The band gaps of 18 crystals that contain magnesium, calculated at the r2SCAN level with VASP 6.6.1, are listed in the table. Structural relaxation was performed separately, using PBE, before the properties were computed. Mean atomic masses were obtained from the formulae rather than from the calculations.

| crystal | structure | band gap (eV) | mean atomic mass (u) |
|---|---|---|---|
| Mg2AsCl | R-3m | 1.18 | 40 |
| MgAl4CdO8 | F-43m | 4.12 | 27 |
| Mg2Ni3Pd3N2 | P4mm | 0.00 | 57 |
| MgTlH3 | cubic perovskite | 1.30 | 46 |
| MgCd5Se3S3 | P3m1 | 1.29 | 77 |
| Mg2ZnPbTe4 | R3m | 1.46 | 104 |
| Mg3TeSeS | Imm2 | 2.46 | 52 |
| Mg2C2S3O3 | C2 | 2.84 | 22 |
| MgCu2N2 | P-3m1 | 0.00 | 36 |
| Ca2MgCdF8 | Pmm2 | 5.46 | 31 |
| Mg3PbTe2Se2 | R3m | 1.08 | 87 |
| MgZn2CdTeS3 | Pmm2 | 1.08 | 61 |
| MgZnO2 | Pmn2_1 | 2.28 | 30 |
| MgHg2N2 | P-3m1 | 0.00 | 91 |
| MgAl2O4 | spinel | 5.92 | 20 |
| YMg4NbO8 | I-4 | 3.63 | 29 |
| MgHgF4 | Cmmm | 2.61 | 50 |
| MgCdSn2O6 | Cm | 1.73 | 47 |

As a general tendency, crystals whose mean atomic mass is higher have a smaller band gap. This tendency is not followed by Mg2ZnPbTe4 and MgCu2N2. Although the mean atomic mass of Mg2ZnPbTe4 is higher (104 u against 36 u), its band gap of 1.46 eV is larger than the 0.00 eV of MgCu2N2. Averaged over the 3 crystals that contain nitrogen, the band gap amounts to 0.00 eV. The average over the rest of the table is 2.56 eV.